The following table gives the defect formation energy, maximum atomic spin moment and maximum gap near the Fermi level of 20 scandium vacancies. Every value in it was calculated with r2SCAN in VASP 6.6.1.

| crystal | crystal structure | defect | defect formation energy (eV) | max. spin moment of an atom (μB) | max. gap near the Fermi level (eV) |
|---|---|---|---|---|---|
| Sc2SO2 | P6_3/mmc | Sc vacancy, cell of 29 atoms | 11.842 | 0.134 | 2.418 |
| ScAl2BiO6 | R3 | Sc vacancy, cell of 39 atoms | 11.355 | 0.234 | 3.182 |
| YScInN3 | Imm2 | Sc vacancy, cell of 29 atoms | 9.334 | 0.269 | 1.812 |
| Y2ScAlN4 | R3m | Sc vacancy, cell of 31 atoms | 9.915 | 0.313 | 0.491 |
| YScAlInN4 | P2/m | Sc vacancy, cell of 31 atoms | 9.113 | 0.315 | 1.486 |
| Y2ScAlO6 | R-3 | Sc vacancy, cell of 39 atoms | 13.781 | 0.319 | 4.620 |
| YSc4N5 | C2/m | Sc vacancy (site 2 of 2), cell of 49 atoms | 9.910 | 0.345 | 0.732 |
| LaScAl2O6 | Imm2 | Sc vacancy, cell of 39 atoms | 12.486 | 0.455 | 3.865 |
| Y2Sc4O9 | R3 | Sc vacancy (5-fold site), cell of 59 atoms | 12.054 | 0.456 | 2.898 |
| ScHfTaO6 | P4_2nm | Sc vacancy, cell of 35 atoms | 15.030 | 0.490 | 3.132 |
| Sc2CdO4 | spinel | Sc vacancy, cell of 27 atoms | 14.177 | 0.493 | 2.587 |
| ScInN2 | Cm | Sc vacancy (site 2 of 3), cell of 35 atoms | 10.298 | 0.534 | 0.775 |
| Sc3Al2GaN6 | R3 | Sc vacancy, cell of 23 atoms | 9.980 | 0.552 | 1.445 |
| Sc2GaInN4 | P3m1 | Sc vacancy (site 2 of 2), cell of 31 atoms | 10.371 | 0.562 | 0.440 |
| ScGaN2 | P3m1 | Sc vacancy, cell of 35 atoms | 10.061 | 0.562 | 0.768 |
| Sc2Si2O7 | C2/m | Sc vacancy, cell of 32 atoms | 15.136 | 0.571 | 4.295 |
| Sc2AlGaO6 | R3 | Sc vacancy (site 2 of 2), cell of 39 atoms | 13.259 | 0.578 | 4.218 |
| MgScGaO4 | R3m | Sc vacancy, cell of 27 atoms | 14.257 | 0.580 | 2.615 |
| Sc3GaO6 | R-3 | Sc vacancy (site 2 of 2), cell of 39 atoms | 13.048 | 0.644 | 3.785 |
| ScInO3 | R3m | Sc vacancy, cell of 34 atoms | 13.954 | 0.654 | 1.630 |

If I compare two crystals from the table, the one with the higher defect formation energy more often than not has the larger maximum gap near the Fermi level. Not every pair fits. For the Sc vacancy in ScInO3 and the Sc vacancy in ScAl2BiO6 the defect formation energy is 13.954 eV and 11.355 eV, the maximum gap near the Fermi level 1.630 eV and 3.182 eV, so the Sc vacancy in ScInO3 has the smaller maximum gap near the Fermi level in spite of its higher defect formation energy. Here is another case that does not fit. Compared with the Sc vacancy in YScInN3, the Sc vacancy in Sc2GaInN4 has the higher defect formation energy, 10.371 eV against 9.334 eV, and still its maximum gap near the Fermi level is smaller: 0.440 eV as opposed to 1.812 eV. I would single out the Sc vacancy in Y2ScAlO6 and the Sc vacancy in ScInO3: close in defect formation energy (13.781 eV, 13.954 eV), clearly apart in maximum gap near the Fermi level (4.620 eV, 1.630 eV).